# Density and volume per atom of crystals of space group R-3m

For 8 crystals of space group R-3m we computed the density and volume per atom with HSE12s in the unnamed plane-wave code, and the results are collected in the table. The mean atomic mass in the table is not a result of the calculations but follows directly from the formula.

| crystal | mean atomic mass (u) | density (g/cm³) | volume per atom (Å³) |
|---|---|---|---|
| Bi | 209.0 | 9.6 | 35.97 |
| Nb2CrMo3 | 87.6 | 9.1 | 16.01 |
| Nb2Cr3Mo | 73.0 | 8.5 | 14.33 |
| V2Ir3Ru3 | 122.7 | 15.4 | 13.27 |
| NiAgO2 | 49.6 | 7.1 | 11.54 |
| AlGaAu2O4 | 69.3 | 10.1 | 11.43 |
| AlGaAg2O4 | 47.1 | 6.9 | 11.38 |
| AlGaCu2O4 | 36.0 | 5.8 | 10.33 |

Among these crystals, AlGaCu2O4 has the smallest volume per atom, 10.33 Å³, while Bi has the largest volume per atom, 35.97 Å³. If you compare two crystals from the table, the one with the larger volume per atom usually also has the higher mean atomic mass. The tendency does not hold for Nb2CrMo3 and V2Ir3Ru3. The volume per atom of Nb2CrMo3 is larger, 16.01 Å³ compared with 13.27 Å³, but its mean atomic mass, 87.6 u, is lower than that of V2Ir3Ru3, 122.7 u. The mean volume per atom is 11.17 Å³ among the 4 crystals that contain oxygen and 19.89 Å³ among the rest.